Crystals of two elements compared by degree of spin polarisation near the Fermi level, product of resistivity and mean free path and Drude plasma energy

This table gives calculated values of the degree of spin polarisation near the Fermi level, product of resistivity and mean free path and Drude plasma energy for 6 crystals of two elements, obtained with PBE in VASP 6.6.1.

```
crystal	degree of spin polarisation (%)	resistivity × mean free path (×10⁻¹⁶ Ω m²)	Drude plasma energy (eV)
CoSe2 (Pnnm)	6.23	14.71	3.45
AlNi3 (Cu3Au type)	46.28	9.92	4.31
MnCo3 (P-6m2)	20.91	5.66	5.64
AlFe (CsCl type)	75.89	6.18	5.68
Fe3Ni (Cu3Au type)	59.38	6.29	5.95
CoPd (WC type)	74.85	7.11	6.15
```

Crystals with a higher degree of spin polarisation near the Fermi level tend to have a higher Drude plasma energy. AlNi3 and MnCo3 run against this tendency. Although the degree of spin polarisation near the Fermi level of AlNi3 is higher, 46.28 % as against 20.91 %, its Drude plasma energy (4.31 eV) is lower than that of MnCo3 (5.64 eV). Among the 3 crystals that contain cobalt, the degree of spin polarisation near the Fermi level averages 34.00 %, and among the others it averages 60.52 %.